Calculated distance to the site's neighbours and change in volume per atom for lutetium-doped crystals

This table contains calculated values of the distance to the site's neighbours and change in volume per atom for 12 lutetium-doped crystals. The calculations were made with PET-OMAD-S in UPET 0.3.1.

| crystal | crystal structure | defect | mean distance to neighbours (Å) | change in volume (%) |
|---|---|---|---|---|
| Ag | fcc | Lu-doped, cell of 27 atoms | 2.92 | 2.20 |
| MgO | rock salt | Lu-doped, cell of 54 atoms | 2.20 | 2.14 |
| MoN | P6_3/mmc | Lu-doped, cell of 32 atoms | 2.27 | 1.48 |
| Pt | fcc | Lu-doped, cell of 36 atoms | 2.79 | 1.04 |
| CdSe | wurtzite | Lu-doped, cell of 36 atoms | 2.68 | 1.00 |
| HfTaNbC3 | P3m1 | Lu-doped, cell of 24 atoms | 2.32 | 0.85 |
| CdS | wurtzite | Lu-doped, cell of 36 atoms | 2.55 | 0.84 |
| ScIr2 | cubic Laves | Lu-doped, cell of 24 atoms | 3.10 | 0.60 |
| Cu2ZnSnS4 | I-42m | Lu-doped, cell of 32 atoms | 2.50 | 0.43 |
| YB4 | P4/mbm | Lu-doped, cell of 40 atoms | 2.79 | -0.46 |
| La3Si2 | P4/mbm | Lu-doped, cell of 30 atoms | 3.05 | -1.14 |
| SrCu2O3 | Pmmn | Lu-doped, cell of 48 atoms | 2.45 | -1.40 |

Among the crystals listed, the change in volume per atom is largest for Lu-doped Ag at 2.20 % and smallest for Lu-doped SrCu2O3 at -1.40 %. For these crystals, the change in volume per atom shows no clear dependence on the distance to the site's neighbours.